# Results for crystals of space group P-6: mean nearest-neighbour distance and formation energy

The table below lists the mean nearest-neighbour distance and formation energy of 11 crystals of space group P-6, which I calculated with MACE-MPA-0 in MACE 0.3.16. I took the mean atomic mass directly from the formula, as it did not come out of the calculations.

| crystal | mean nearest-neighbour distance (Å) | formation energy (eV/atom) | mean atomic mass (u) |
|---|---|---|---|
| Zr12AlInCo2Sb2 | 2.80 | −0.4451 | 88.8 |
| TaCo6SiGe | 2.40 | −0.1075 | 70.6 |
| Ni3Pd3Si2Ge | 2.39 | −0.5707 | 69.3 |
| Ni4SiGe | 2.37 | −0.4284 | 55.9 |
| Zr3Sn3P5N3 | 2.24 | −0.2253 | 59.0 |
| TaNbC2 | 2.15 | −0.0660 | 74.5 |
| ZrTaN2 | 2.11 | −1.2321 | 75.0 |
| TaVC2 | 2.06 | −0.0819 | 64.0 |
| Zr3Si3N8 | 1.84 | −1.1032 | 33.6 |
| Si3Ge3N8 | 1.77 | −0.6371 | 29.6 |
| LaYH6O6 | 1.19 | −2.0989 | 23.6 |

Crystals with a larger mean nearest-neighbour distance mostly had a higher mean atomic mass as well. Ni3Pd3Si2Ge and ZrTaN2 did not fit this. The mean nearest-neighbour distance of Ni3Pd3Si2Ge was larger (2.39 Å against 2.11 Å), but its mean atomic mass was lower, 69.3 u against 75.0 u. Another exception was Ni4SiGe. Its mean nearest-neighbour distance of 2.37 Å was larger than the 2.15 Å of TaNbC2, but its mean atomic mass, 55.9 u, was lower than the 74.5 u of TaNbC2. Zr12AlInCo2Sb2 had the largest mean nearest-neighbour distance in the table (2.80 Å), and LaYH6O6 had the smallest mean nearest-neighbour distance (1.19 Å).